Crystals of space group P3m1: calculated minimum optical phonon frequency, mean nearest-neighbour distance and maximum zone-centre phonon frequency without LO shift

We calculated the minimum optical phonon frequency, mean nearest-neighbour distance and maximum zone-centre phonon frequency without LO shift of 17 crystals of space group P3m1 using SevenNet-l3i5 as implemented in SevenNet 0.13.0, and the results are collected in the following table.

```
crystal	min. optical phonon at Γ (cm⁻¹)	mean nearest-neighbour distance (Å)	max. phonon at Γ, no LO shift (cm⁻¹)
FeW3B8	55.04	1.91	946.6
LuScO3	138.44	2.16	528.5
ZnPbTeSe	19.71	2.72	176.5
Cd4TeSeS2	25.14	2.62	266.9
RbAgGeF6	-75.82	2.03	560.9
HfTiC2	207.34	2.18	668.2
MgCd3Cu2O6	-36.17	2.08	507.5
TiTa2V5C4	42.25	2.05	620.3
AlIn2As3	41.03	2.58	319.7
ZrTaC	136.61	2.23	574.9
Y2Sc3AlN6	85.01	2.27	683.4
Zr3WMo2N6	55.72	2.23	624.6
TiGeC2	125.06	2.01	645.9
LiSbTeSe	50.33	2.89	224.2
Co2Ni2SiGe	110.76	2.34	386.8
HfSi2CN2	-191.91	1.99	832.7
Al2InSb3	31.95	2.72	268.7
```

Across the table, the maximum zone-centre phonon frequency without LO shift generally runs opposite to the mean nearest-neighbour distance: where the mean nearest-neighbour distance is larger, the maximum zone-centre phonon frequency without LO shift is usually lower. For Y2Sc3AlN6 and RbAgGeF6 the tendency does not hold. With 2.27 Å, the mean nearest-neighbour distance of Y2Sc3AlN6 is larger than the 2.03 Å of RbAgGeF6, yet its maximum zone-centre phonon frequency without LO shift, 683.4 cm⁻¹, is higher than 560.9 cm⁻¹. An additional exception appears for Zr3WMo2N6 and MgCd3Cu2O6, where the larger mean nearest-neighbour distance belongs to Zr3WMo2N6 (2.23 Å, as opposed to 2.08 Å) even though the maximum zone-centre phonon frequency without LO shift of Zr3WMo2N6 is higher (624.6 cm⁻¹ compared with 507.5 cm⁻¹). The table gives phonon frequencies, and any entry with a negative sign should be read as an imaginary frequency. Such a frequency shows that the structure, as given, is not stable.